Net spin moments per atom of crystals that contain manganese

FLEUR MaX-R8.1 calculations with PBEsol gave the net spin moments per atom of the 10 crystals that contain manganese tabulated below. Geometries come from a prior relaxation with PBE. The mean atomic mass is taken from the formula, not from any calculation.

```
crystal               net moment per atom (μB)  mean atomic mass (u)
ScMn6Sn6 (P6/mmm)                          1.0                 83.60
MnClF (half-Heusler)                       1.7                 36.46
MnBe12 (I4/mmm)                            0.1                 12.54
MnFe6Co (I4/mmm)                           2.1                 56.12
HfMn6Ge2Sn4 (P6/mmm)                       1.0                 86.79
MnInNi2 (P4/mmm)                           1.0                 71.79
MnZn2Cu (P4/mmm)                           0.7                 62.31
Mn2HN (R-3m)                               0.9                 31.22
ScMn6Ge2Sn4 (P6/mmm)                       0.9                 76.51
MnFe2Co9 (P4/mmm)                          1.8                 58.09
```

MnFe6Co has the largest net spin moment per atom in the table (2.1 μB), MnBe12 the smallest net spin moment per atom (0.1 μB). Knowing the mean atomic mass says little here about the net spin moment per atom.